This entry lists 10 point defects in crystals that contain cadmium together with their change in volume per atom, maximum gap near the Fermi level and distance to the site's neighbours, which I obtained from r2SCAN+D3(BJ)-ATM calculations in the unnamed plane-wave code.

```
crystal      crystal structure                      defect  change in volume (%)  max. gap near the Fermi level (eV)  mean distance to neighbours (Å)
Mg2ZnCdO4               P4/mmm   P-doped, cell of 32 atoms                   4.7                                0.34                           2.3804
Ga4CdSb4Se                 R3m  Bi-doped, cell of 40 atoms                   1.1                                0.39                           2.7509
Zn3Cd2Te2S3                R3m  Cl-doped, cell of 40 atoms                  -0.1                                0.79                           2.6609
CdTe                  wurtzite  Ga-doped, cell of 36 atoms                   0.0                                0.92                           2.7819
Cd6Se5S                     R3                    16.7% Ag                  -1.6                                1.02                           2.5886
ZnCdHgS3                    Cm  Se-doped, cell of 36 atoms                   0.7                                1.08                           2.6153
ZnCdTe2                    R3m  Ga-doped, cell of 28 atoms                  -0.2                                1.15                           2.7149
ZnCdSe2                   P3m1  As-doped, cell of 36 atoms                  -0.3                                1.26                           2.4492
Li2CdGeSe4               I-42m  In-doped, cell of 40 atoms                   0.9                                1.66                           2.6367
CdCN2                     R-3m  Ge-doped, cell of 64 atoms                   1.5                                2.04                           1.6711
```

The distance to the site's neighbours and the change in volume per atom appear unrelated here.